**Calculated transverse speed of sound and formation energy for crystals that contain bromine**

The following data cover 6 crystals that contain bromine. For each, the table gives the transverse speed of sound and formation energy, calculated with r2SCAN in VASP.

| crystal | transverse speed of sound (km/s) | formation energy (eV/atom) |
|---|---|---|
| Mg4AsBrCl4 (Amm2) | 2.11 | -1.63 |
| Mg4AsBr3Cl2 (P-62m) | 1.99 | -1.54 |
| Li4I3Br (Pm-3m) | 1.98 | -1.57 |
| Cs2InAgBr6 (Fm-3m) | 1.53 | -1.48 |
| Cs2AgBiBr6 (Fm-3m) | 1.41 | -1.42 |
| Ag4Br3Cl (P-43m) | 0.63 | -0.52 |

The transverse speed of sound and the formation energy tend to run in opposite directions here. Where the transverse speed of sound is higher, the formation energy is mostly lower. Compare Mg4AsBr3Cl2 with Li4I3Br: the transverse speed of sound of Mg4AsBr3Cl2 is higher (1.99 km/s against 1.98 km/s), while its formation energy is higher (-1.54 eV/atom against -1.57 eV/atom). This runs against the tendency. For the 3 crystals that contain silver, the mean formation energy comes to -1.14 eV/atom. The remaining crystals give a mean of -1.58 eV/atom. Of the crystals listed, Ag4Br3Cl has the highest formation energy, at -0.52 eV/atom, and Mg4AsBrCl4 has the lowest formation energy, at -1.63 eV/atom.